The entries in the table are the formation energy, mean nearest-neighbour distance and transverse speed of sound of 17 crystals that contain silicon, computed with SevenNet-0 in SevenNet. The mean atomic mass in the table is not a result of the calculations but follows directly from the chemical formula. We should keep in mind that such calculations do not show whether every one of these crystals can be made. Some are known only on paper.

| crystal | formation energy (eV/atom) | mean nearest-neighbour distance (Å) | transverse speed of sound (km/s) | mean atomic mass (u) |
|---|---|---|---|---|
| Pt2Ru2Si3Ge (Pm) | -0.617 | 2.46 | 1.8 | 93.65 |
| Pd2SiGe (Pmn2_1) | -0.519 | 2.49 | 1.7 | 78.39 |
| Ta2V2Si4As3P (I4mm) | -0.462 | 2.54 | 2.3 | 69.32 |
| SiGe7 (P-43m) | -0.008 | 2.45 | 1.9 | 67.06 |
| Pd3PtSi8 (Pm-3m) | -0.293 | 2.52 | 1.8 | 61.59 |
| ZrNiRuSi2 (I-4m2) | -0.809 | 2.46 | 2.5 | 61.43 |
| ZrTiTaNiSi4 (Pm) | -0.624 | 2.41 | 2.6 | 61.38 |
| Lu2HfSiO7 (Cm) | -3.436 | 1.85 | 2.5 | 60.77 |
| HfCo2NiSi4 (Pm) | -0.468 | 2.37 | 2.4 | 58.42 |
| TaSi2C3 (P3m1) | -0.198 | 1.93 | 3.5 | 45.53 |
| HfCdSi2O7 (C2) | -2.759 | 1.73 | 3.2 | 41.73 |
| TaInSi2O8 (I-4m2) | -2.491 | 1.72 | 3.7 | 39.99 |
| Si2GeSnO8 (Pm) | -2.063 | 1.85 | 4.9 | 31.29 |
| Mg2Si (antifluorite) | -0.108 | 2.76 | 3.3 | 25.56 |
| MgSiO3 (R-3) | -2.726 | 1.83 | 5.5 | 20.08 |
| MgSiO3 (Imm2) | -2.596 | 1.82 | 4.7 | 20.08 |
| SiO2 (P3_121) | -2.838 | 1.63 | 4.2 | 20.03 |

The highest transverse speed of sound in the table belongs to MgSiO3 (R-3) (5.5 km/s), the lowest to Pd2SiGe (1.7 km/s). On the whole, the mean atomic mass is lower where the transverse speed of sound is higher. Ta2V2Si4As3P and Pd3PtSi8 go against this trend. Ta2V2Si4As3P has the higher transverse speed of sound of the two (2.3 km/s against 1.8 km/s), yet its mean atomic mass, 69.32 u, is higher than that of Pd3PtSi8, 61.59 u. Another case of this kind is ZrTiTaNiSi4 compared with HfCo2NiSi4. Although the transverse speed of sound of ZrTiTaNiSi4 (2.6 km/s) is higher than that of HfCo2NiSi4 (2.4 km/s), the mean atomic mass of ZrTiTaNiSi4 (61.38 u) is higher than that of HfCo2NiSi4 (58.42 u). The mean transverse speed of sound is 4.1 km/s for the 7 crystals that contain oxygen and 2.4 km/s for all other crystals in the table.